**Values of minimum direct gaps for a set of crystals of space group Imm2**

Here are 9 crystals of space group Imm2 with their minimum direct gaps, calculated with r2SCAN using VASP. Relaxation of the structures was done earlier, with PBEsol. Only the mean atomic mass is not a result of the calculations, since it follows from the formula.

```
crystal	minimum direct gap (eV)	mean atomic mass (u)
MgHg2Te2Se	0.36	127
MgHg2Te2S	0.30	119
GaIn4Sb5	0.18	114
Cd3Pb2SeS4	1.48	96
Al2Ga3Sb4As	0.83	83
Ga3SbAs2	0.53	80
Mg3Zn4Se4S3	2.51	53
BaCaTi2O6	2.69	37
Si5Ge	1.26	36
```

BaCaTi2O6 has the largest minimum direct gap in the table, at 2.69 eV, and GaIn4Sb5 the smallest, at 0.18 eV. Broadly speaking, a crystal with a larger minimum direct gap has a lower mean atomic mass, but the pattern is not strict. Compare MgHg2Te2Se with GaIn4Sb5. The minimum direct gap of MgHg2Te2Se is larger (0.36 eV against 0.18 eV), and still its mean atomic mass of 127 u is higher than that of GaIn4Sb5, which is 114 u. The 3 crystals that contain gallium have a mean minimum direct gap of 0.51 eV, and the others one of 1.43 eV.